## Calculated band gaps of crystals that contain hydrogen

This table holds the band gaps for 6 crystals that contain hydrogen. None of it is measured: the numbers were computed with revPBE+D3(BJ), using Quantum ESPRESSO. The atomic positions and cell shapes used here were obtained earlier with PBEsol. The mean atomic mass column is taken from the formula, not from any of the runs.

```
crystal        structure  mean atomic mass (u)  band gap (eV)
RbZnH2I3O             Cc                  68.7            3.0
NaHO                Pbcm                  13.3            3.8
NaHSe               Pbcm                  34.3            2.5
RbCdH2I3O             Cc                  74.6            2.8
Li2HCl              R-3m                  12.6            4.2
Rb2ZnCdH4I6O2         P1                  71.6            2.9
```

- The band gap ranges from 2.5 eV for NaHSe up to 4.2 eV for Li2HCl.
- Crystals with a higher mean atomic mass tend to have a smaller band gap, though this is a tendency and not a strict rule.
- For Rb2ZnCdH4I6O2 and NaHSe the rule breaks down. The mean atomic mass is 71.6 u for Rb2ZnCdH4I6O2 and 34.3 u for NaHSe, while the band gap is 2.9 eV for Rb2ZnCdH4I6O2 and 2.5 eV for NaHSe, so the band gap of Rb2ZnCdH4I6O2 is larger.
- The 3 crystals that contain rubidium have a mean band gap of 2.9 eV. The others average 3.5 eV.